Below are the band gap, volume per atom and formation energy of 9 crystals of three elements. They were calculated with r2SCAN+D3(BJ)-ATM+SOC. The program was the unnamed code.

| crystal | structure | band gap (eV) | volume per atom (Å³) | formation energy (eV/atom) |
|---|---|---|---|---|
| GaHgS2 | P-6m2 | 0.0 | 25.07 | −0.33 |
| YCdGe | P6_3/mmc | 0.0 | 21.85 | −0.54 |
| Zr4CN2 | I-4m2 | 0.0 | 14.11 | −1.46 |
| Ti4CN2 | I-4m2 | 0.0 | 10.91 | −1.51 |
| InB5N6 | P3m1 | 0.0 | 10.69 | −0.64 |
| MoSn3S8 | P-6m2 | 0.0 | 21.57 | −0.39 |
| Ta2NbN3 | R32 | 0.0 | 10.74 | −1.38 |
| Zn5CdTe6 | P31m | 1.4 | 29.20 | −0.52 |
| PtSn3S8 | P-3m1 | 1.7 | 22.11 | −0.58 |

No crystal in the table has a volume per atom above that of Zn5CdTe6, which is 29.20 Å³. None has a volume per atom below that of InB5N6, which is 10.69 Å³. As a rule, a larger volume per atom goes with a higher formation energy in this table. Compare Zr4CN2 with InB5N6. The volume per atom is larger for Zr4CN2 (14.11 Å³ against 10.69 Å³). The formation energy is lower for Zr4CN2 (−1.46 eV/atom against −0.64 eV/atom). This runs against the tendency. Consider the 4 crystals that contain nitrogen. Their volume per atom has a mean of 11.61 Å³. The other crystals have a mean volume per atom of 23.96 Å³.